The table gives calculated volume per atom and density for 11 crystals that contain silver. The calculations were done in MACE at the MACE-MPA-0 level.

```json
[
  {"crystal": "Ag3AsSe3 (R3c)", "volume per atom (Å³)": 25.30, "density (g/cm³)": 5.96},
  {"crystal": "NaAg4Cl5 (C2/m)", "volume per atom (Å³)": 22.44, "density (g/cm³)": 4.67},
  {"crystal": "Hf6AgBi2 (P-62m)", "volume per atom (Å³)": 22.31, "density (g/cm³)": 13.20},
  {"crystal": "AgCl (rock salt)", "volume per atom (Å³)": 22.27, "density (g/cm³)": 5.34},
  {"crystal": "MgAg2SiS4 (Aem2)", "volume per atom (Å³)": 22.25, "density (g/cm³)": 3.70},
  {"crystal": "Ag2Au7Sn3 (P3m1)", "volume per atom (Å³)": 19.77, "density (g/cm³)": 13.66},
  {"crystal": "Li3Ag3SbAs (P3m1)", "volume per atom (Å³)": 19.17, "density (g/cm³)": 5.86},
  {"crystal": "ThAgPO (P4/nmm)", "volume per atom (Å³)": 17.33, "density (g/cm³)": 9.27},
  {"crystal": "Na3AgO2 (R-3c)", "volume per atom (Å³)": 16.34, "density (g/cm³)": 3.54},
  {"crystal": "TiAl5AgW2 (Fmm2)", "volume per atom (Å³)": 15.49, "density (g/cm³)": 7.84},
  {"crystal": "LiAgO2 (R-3m)", "volume per atom (Å³)": 10.72, "density (g/cm³)": 5.68}
]
```

The density and the volume per atom do not seem to be connected in any clear way here. The density is the mean atomic mass divided by the volume per atom. With the mass in u and the volume in Å³, multiplying by 1.6605 gives the density in g/cm³. The volume per atom ranges from 10.72 Å³ for LiAgO2 up to 25.30 Å³ for Ag3AsSe3.